## Crystals of two elements: density of states near the Fermi level and maximum atomic spin moment

The values below are calculated with WC in SIESTA and cover the density of states near the Fermi level and maximum atomic spin moment of 12 crystals of two elements. All crystal structures are relaxed beforehand with PBE.

```
crystal	structure	DOS within 0.2 eV of the Fermi level (states/eV per atom)	max. spin moment of an atom (μB)
V3Ga	Pm-3n	1.90	0.00
MnRu3	Cmmm	1.77	2.89
Ni2Pd	Immm	1.71	0.77
LaCo5	P6/mmm	1.66	1.47
MnCo3	P2/m	1.16	2.95
Co3Pd	P-6m2	1.03	1.78
FeNi3	Cu3Au type	0.73	2.87
MnPd	R-3m	0.72	3.87
AlCo	P2/m	0.69	0.72
VO2	I4_1/amd	0.66	1.07
VO2	rutile	0.50	1.04
Mn2O3	R-3c	0.44	3.78
```

V3Ga has the highest density of states near the Fermi level in the table (1.90 states/eV per atom), and Mn2O3 has the lowest density of states near the Fermi level (0.44 states/eV per atom). No consistent trend links the density of states near the Fermi level to the maximum atomic spin moment among the crystals listed. Separating the 3 crystals that contain oxygen from the rest gives mean values of density of states near the Fermi level of 0.53 states/eV per atom and 1.26 states/eV per atom, respectively.